# Computed volume per atom and Young's modulus for a set of crystals that contain silicon

Below are 16 crystals that contain silicon. For each one, SevenNet 0.13.0 calculations at the SevenNet-l3i5+D3(BJ) level give the volume per atom and Young's modulus shown.

```
crystal	volume per atom (Å³)	Young's modulus (GPa)
Co4SiGe3 (R3)	11.66	184.3
HfSi5C6 (P3m1)	11.14	197.9
Si2GeSnO8 (P1)	16.38	39.2
Si3Ge2SnN8 (Pm)	11.93	185.5
SiGe2SnO8 (P-1)	9.76	323.8
ZrSi5N8 (R-3m)	9.16	426.3
HfIn2SiO7 (Cm)	13.69	106.2
BaZrSi2O7 (Imma)	10.77	249.9
SiGePb2O8 (Pm)	11.27	191.0
Si3SnO8 (Pmm2)	8.99	353.3
SiGeSn2O8 (P-1)	10.42	290.4
Zn4SiGeO8 (I-4)	11.95	107.3
Y2SiGeO7 (Cm)	13.74	131.9
Ca2TiSiO6 (P4/mmm)	10.42	301.5
LuNbSi2O8 (I-4m2)	10.94	243.9
Hf2SiSnO8 (Pc)	11.24	250.1
```

As the volume per atom rises, the Young's modulus tends to fall. Compare Hf2SiSnO8 and LuNbSi2O8: the volume per atom is 11.24 Å³ for Hf2SiSnO8 and 10.94 Å³ for LuNbSi2O8, while the Young's modulus is 250.1 GPa and 243.9 GPa. So Hf2SiSnO8 has the larger volume per atom but a higher Young's modulus. The Young's modulus is highest for ZrSi5N8, at 426.3 GPa, and lowest for Si2GeSnO8, at 39.2 GPa.